**Computed ionisation energy and minimum direct gap for films that contain titanium**

Listed here are 12 films that contain titanium together with their ionisation energy and minimum direct gap, which were computed with LDA using GPAW 26.7.0. Before these calculations, all structures were relaxed with PBEsol.

| crystal | crystal structure | film | ionisation energy (eV) | minimum direct gap (eV) |
|---|---|---|---|---|
| Ti3Ta2O10(001) | – | 7 Å, Ta at the surface | 4.02 | 0.29 |
| TiSiC2(11-20) | P3m1 | 6.5 Å | 4.54 | 0.79 |
| BaTiAg2Se4(001) | I222 | 8.4 Å | 5.67 | 1.16 |
| ZrTiPb2O6(010) | Amm2 | 8.0 Å | 5.73 | 2.73 |
| TiSnS4(110) | Imma | 5.0 Å | 6.20 | 0.66 |
| Hf3Ti2O10(100) | – | 9 Å, Ti at the surface | 6.28 | 1.43 |
| HfTiO4(100) | C2/m | 15.1 Å | 6.32 | 2.31 |
| ZrTiO4(100) | Pmma | 7.8 Å | 7.01 | 2.87 |
| TiO2(101) | I4_1/amd | 14.0 Å | 7.79 | 2.67 |
| TiGeO4(010) | Cmmm | 12.9 Å | 8.08 | 1.27 |
| Li2TiF6(001) | P4_2/mnm | 17.8 Å | 8.61 | 4.64 |
| TiGe2O6(001) | C2 | 17.3 Å | 8.64 | 3.69 |

The ionisation energy and the minimum direct gap tend to rise together: where the ionisation energy is higher, the minimum direct gap is mostly larger too. This is not without exceptions. TiGeO4(010), whose ionisation energy of 8.08 eV is higher than that of ZrTiPb2O6(010) (5.73 eV), has a minimum direct gap of 1.27 eV, which is smaller than the 2.73 eV of ZrTiPb2O6(010).

Another case of this kind is found in TiSnS4(110) and BaTiAg2Se4(001). At 6.20 eV, the ionisation energy of TiSnS4(110) is higher than the 5.67 eV of BaTiAg2Se4(001), but the minimum direct gap of TiSnS4(110), 0.66 eV, is smaller than the 1.16 eV of BaTiAg2Se4(001). At one end of the range stands TiGe2O6(001), whose ionisation energy of 8.64 eV is the highest in the table, and at the other end Ti3Ta2O10(001), with 4.02 eV.